### Calculated density of states near the Fermi level and elastic constant C13 of crystals of three elements

For 18 crystals of three elements, the density of states near the Fermi level and elastic constant C13 were calculated with PBEsol. The calculations were performed with the unnamed code, and the results are collected in the table.

| crystal | structure | DOS within 0.2 eV of the Fermi level (states/eV per atom) | C13 (GPa) |
|---|---|---|---|
| MnFe2Pt5 | I4/mmm | 0.9 | 181.9 |
| Nb2SbC | P6_3/mmc | 0.6 | 157.1 |
| AlCo2Ag | P4/mmm | 1.2 | 152.5 |
| TaAl5Rh4 | P4/mmm | 0.3 | 148.7 |
| AgRhIr2 | P3m1 | 0.9 | 145.9 |
| HfWC | P3m1 | 0.4 | 140.9 |
| Hf3C2N | P-3m1 | 0.2 | 131.8 |
| VAl2Mo5 | P-4m2 | 0.3 | 125.4 |
| Zr2RuSi | P6_3/mmc | 0.8 | 124.5 |
| Zr3CN | R-3 | 0.7 | 120.6 |
| Hf2CO | P-3m1 | 0.2 | 118.0 |
| Hf4TiN5 | I4/mmm | 0.4 | 115.5 |
| TiAl2Rh | P-6m2 | 0.8 | 106.7 |
| Ti2Al5Ru | P4/mmm | 0.8 | 98.3 |
| TiVSi | P4/nmm | 0.8 | 93.3 |
| SrRhGe3 | I4mm | 0.3 | 67.3 |
| Mg3Sn2S2 | R-3m | 0.4 | 32.9 |
| La6MgAl | P4/mmm | 1.3 | 27.0 |

With 181.9 GPa, MnFe2Pt5 has the highest elastic constant C13 of all crystals in the table, whereas the elastic constant C13 of La6MgAl is lowest, at 27.0 GPa. Within this set, the densities of states near the Fermi level and elastic constants C13 show no evident correlation.